## Calculated values: density, minimum direct gap and volume per atom of crystals of space group Pnma that contain selenium

All values below are calculated results, not measurements: density, minimum direct gap and volume per atom of 10 crystals of space group Pnma that contain selenium, obtained with r2SCAN+D3(BJ) using the unnamed plane-wave code.

| crystal | density (g/cm³) | minimum direct gap (eV) | volume per atom (Å³) |
|---|---|---|---|
| H4SeCN2 | 2.190 | 3.333 | 11.660 |
| SeC2S2N2 | 2.410 | 2.585 | 19.206 |
| MoSeS | 5.931 | 1.499 | 19.315 |
| MoTeSe | 7.192 | 1.149 | 23.283 |
| WTeSe | 9.259 | 1.190 | 23.340 |
| Sb2Se3 | 5.757 | 1.151 | 27.713 |
| Bi2Se3 | 7.654 | 1.296 | 28.416 |
| Se2C | 3.219 | 2.488 | 29.223 |
| BiSeBr | 6.795 | 1.997 | 29.964 |
| In2Se3 | 5.144 | 1.288 | 30.121 |

- The minimum direct gap of H4SeCN2 is the largest in the set (3.333 eV), and that of MoTeSe is the smallest (1.149 eV).
- Sorting by minimum direct gap roughly reverses the order by density, with a larger minimum direct gap usually meaning a lower density.
- Bi2Se3 goes against this: its minimum direct gap is larger than that of Sb2Se3 (1.296 eV against 1.151 eV), yet its density is higher (7.654 g/cm³ against 5.757 g/cm³).
- 3 of the crystals contain carbon. Their mean minimum direct gap is 2.802 eV, compared with 1.367 eV for the rest.